In CP2K, we ran PBE calculations on 10 films with (110) faces. The table holds the resulting work function and density of states near the Fermi level. For the structure relaxation, PBEsol was used, which is not the method behind the values shown here.

\begin{tabular}{lrrrr}
\hline
crystal & crystal structure & film & work function (eV) & DOS within 0.2 eV of the Fermi level (states/eV per atom) \\
\hline
TaNbC2(110) & P4/mmm & 8.9 Å & 3.5 & 0.4 \\
ZrTaSi4(110) & F222 & 6.4 Å & 4.2 & 0.6 \\
HfTiSi4(110) & F222 & 8.5 Å & 4.2 & 0.6 \\
LiInAgPd(110) & F-43m & 6.8 Å & 4.2 & 0.5 \\
MgRh(110) & CsCl type & 13.1 Å & 4.3 & 0.8 \\
Nb2CrFe(110) & P4/mmm & 8.6 Å & 4.4 & 0.9 \\
Mg5Rh3Ir2(110) & – & 11 Å, Ir at the surface & 4.4 & 1.0 \\
TiFeRh2(110) & – & 8 Å, Ti at the surface & 4.5 & 1.0 \\
ReTe2(110) & Pa-3 & 6.9 Å & 4.5 & 1.0 \\
NiCu5(110) & P4/mmm & 3.6 Å & 4.8 & 0.8 \\
\hline
\end{tabular}

The density of states near the Fermi level and the work function tend to move together in this table, although not every pair of crystals follows the pattern. Not every pair fits. Take Mg5Rh3Ir2(110) (density of states near the Fermi level 1.0 states/eV per atom, work function 4.4 eV) and NiCu5(110) (density of states near the Fermi level 0.8 states/eV per atom, work function 4.8 eV): Mg5Rh3Ir2(110) has the higher density of states near the Fermi level, yet its work function is smaller.